### Table of work function and surface energy for films with (110) faces

The table lists the work function and surface energy of 9 films with (110) faces, all calculated with PBE in CP2K.

| crystal | crystal structure | film | work function (eV) | surface energy (J/m²) |
|---|---|---|---|---|
| TiAlCoRh(110) | P4mm | 8.5 Å | 4.45 | 1.666 |
| NiPtSi2(110) | P4mm | 6.9 Å | 5.01 | 0.825 |
| HfWTe8(110) | P422 | 18.7 Å | 3.15 | 0.160 |
| NiSi2(110) | fluorite | 3.8 Å | 4.45 | 1.239 |
| TiAlNi2(110) | Heusler | 6.3 Å | 4.29 | 1.810 |
| VWSi4(110) | C2/m | 5.9 Å | 5.00 | 2.256 |
| V2N(110) | I4_1/amd | 4.2 Å | 3.70 | 2.734 |
| TiVSi2Ge2(110) | F222 | 4.2 Å | 4.70 | 1.283 |
| Ir(110) | fcc | 6.8 Å | 4.68 | 2.952 |

The work function ranged from 3.15 eV for HfWTe8(110) to 5.01 eV for NiPtSi2(110). The work function and the surface energy appeared unrelated across the table.

A mean work function of 4.79 eV was found for the 4 crystals that contain silicon, compared with 4.05 eV for the remaining ones. NiPtSi2(110) and VWSi4(110) had nearly the same work function, 5.01 eV and 5.00 eV, but clearly different surface energies, 0.825 J/m² and 2.256 J/m².